### Table of band gaps for crystals that contain iodine

We calculated the band gaps of 19 crystals that contain iodine. The method was PBEsol. The program was FLEUR. The results are collected in the table below. Note the mean atomic mass in the table. It depends only on the formula and is not a calculation result.

```
crystal,mean atomic mass (u),band gap (eV)
Na4I2O (I4/mmm),51.7,2.31
Ca2IN (R-3m),55.3,2.18
LiI (wurtzite),66.9,4.31
Mn2PI (R-3m),66.9,0.00
LiInPI (R3m),69.9,0.64
Cu2PI (R-3m),71.2,0.00
Y3Si2I (P-3m1),75.0,0.00
Li2I3 (R-3c),78.9,0.00
BaCaAsI (Pmm2),94.8,0.52
CuI (wurtzite),95.2,1.21
RbSr2AsI2 (P-6m2),98.2,0.81
Cs2IF (P4/mbm),102.9,3.16
In4I2BrCl (Cm),103.6,0.90
RbI (rock salt),106.2,3.79
Ag5I4F (I4/mmm),106.6,0.00
RbAgI2 (P-3m1),111.8,2.09
Cs2SnI4BrCl (I4mm),111.9,0.23
AgI (rock salt),117.4,0.38
InTl2I3 (Cmmm),150.7,0.83
```

Next, compare the mean atomic mass with the band gap. In this table, the two show no clear relation. Now split the table into two groups. 3 crystals contain phosphorus. Their mean band gap is 0.21 eV. The remaining crystals have a mean band gap of 1.42 eV. Look at Cs2IF and In4I2BrCl. They nearly share the same mean atomic mass: 102.9 u against 103.6 u. But the band gap of Cs2IF is 3.16 eV, while that of In4I2BrCl is 0.90 eV.